# Density and minimum direct gap of crystals of two elements

Calculated density and minimum direct gap for 8 crystals of two elements. Method: vdW-DF2. Code: VASP.

```
crystal,density (g/cm³),minimum direct gap (eV)
Se2C (Pa-3),2.84,2.4
Al2O3 (C2/m),3.41,4.7
Al2O3 (R-3c),3.75,5.7
MgO (rock salt),3.42,4.6
HgCl2 (Pnma),5.05,2.2
CO2 (Pa-3),1.69,6.4
Al2O3 (Cmc2_1),2.45,4.0
Mg2Si (antifluorite),1.94,1.8
```

For density, HgCl2 is at the top with 5.05 g/cm³ and CO2 at the bottom with 1.69 g/cm³. Density and minimum direct gap do not follow each other here in any clear way.